# Results on volume per atom and maximum zone-centre phonon frequency without LO shift for crystals of space group P4/mmm

Listed below are the volume per atom and maximum zone-centre phonon frequency without LO shift of 9 crystals of space group P4/mmm. All values are calculated, with SevenNet-l3i5 as the method and SevenNet as the program.

```
crystal     volume per atom (Å³)  max. phonon at Γ, no LO shift (cm⁻¹)
Ti2SnPbSe6                24.974                                 241.5
CaZr2SnSe6                28.965                                 243.5
TiAl                      16.222                                 314.9
Ca3CdO4                   14.022                                 464.9
Hf3SnPb2O9                14.315                                 714.9
TiSn3O6                   13.098                                 736.9
AlRuBi2O6                 11.784                                 772.3
Hf2GePbO6                 14.036                                 810.6
CsLaP2O7                  12.539                                1139.9
```

A higher maximum zone-centre phonon frequency without LO shift is, for the most part, accompanied by a smaller volume per atom. Hf2GePbO6 and TiSn3O6 form an exception: the higher maximum zone-centre phonon frequency without LO shift belongs to Hf2GePbO6 (810.6 cm⁻¹, compared with 736.9 cm⁻¹), whereas its volume per atom (14.036 Å³) is larger than that of TiSn3O6 (13.098 Å³). The largest volume per atom in the table belongs to CaZr2SnSe6 (28.965 Å³), the smallest to AlRuBi2O6 (11.784 Å³).